Calculations with PBEsol in VASP provide the mean nearest-neighbour distances of the 10 crystals of three elements compiled below. The mean atomic mass is not a result of the calculations but follows directly from the chemical formula.

| crystal | mean nearest-neighbour distance (Å) | mean atomic mass (u) |
|---|---|---|
| Zn2CoAu (P4/mmm) | 2.5416 | 96.67 |
| SiPb6O8 (F-43m) | 2.0055 | 93.29 |
| Sc2TeSe2 (I-4m2) | 2.6407 | 75.09 |
| TaWO4 (Cmmm) | 1.9921 | 71.46 |
| Ti6InSn (Pm-3) | 2.6602 | 65.09 |
| BeFeCo2 (P4/mmm) | 2.3321 | 45.68 |
| TaAlO4 (Cmc2_1) | 1.8406 | 45.32 |
| V2AlO4 (Imma) | 1.9389 | 27.55 |
| CrNO4 (Cmcm) | 1.5255 | 21.67 |
| Al6C3N2 (R-3m) | 1.9057 | 20.54 |

Ti6InSn has the largest mean nearest-neighbour distance in the table (2.6602 Å), and CrNO4 the smallest mean nearest-neighbour distance (1.5255 Å). Across the table, mean atomic mass and mean nearest-neighbour distance tend to increase together: crystals with a higher mean atomic mass mostly have a larger mean nearest-neighbour distance. The tendency does not hold for SiPb6O8 relative to Ti6InSn: with 93.29 u against 65.09 u, SiPb6O8 has the higher mean atomic mass, but its mean nearest-neighbour distance of 2.0055 Å is smaller than that of Ti6InSn, 2.6602 Å. Another exception is found in TaWO4 relative to BeFeCo2: the mean atomic mass is higher for TaWO4 (71.46 u versus 45.68 u), whereas the mean nearest-neighbour distance is smaller for TaWO4 (1.9921 Å versus 2.3321 Å). For BeFeCo2 and TaAlO4, the mean atomic mass is almost the same (45.68 u versus 45.32 u), whereas the mean nearest-neighbour distance differs distinctly (2.3321 Å versus 1.8406 Å).